## Results for crystals of space group P4mm that contain phosphorus: minimum direct gaps

The following table gives the minimum direct gaps of 7 crystals of space group P4mm that contain phosphorus, as calculated in VASP 6.6.1 with PBE. The mean atomic mass column follows from the chemical formula and does not depend on the calculations.

| crystal | mean atomic mass (u) | minimum direct gap (eV) |
|---|---|---|
| Rb2Na2PBr | 54.6 | 0.23 |
| K2Na2PBr | 39.2 | 0.24 |
| Cs2Na2PBr | 70.4 | 0.42 |
| Na2Tl2PBr | 94.3 | 0.42 |
| Na2Mn2AsP | 43.6 | 0.47 |
| BaCd2AsP | 93.6 | 0.48 |
| K2Ca2AsP | 44.0 | 1.58 |

No consistent pattern links the minimum direct gap to the mean atomic mass here.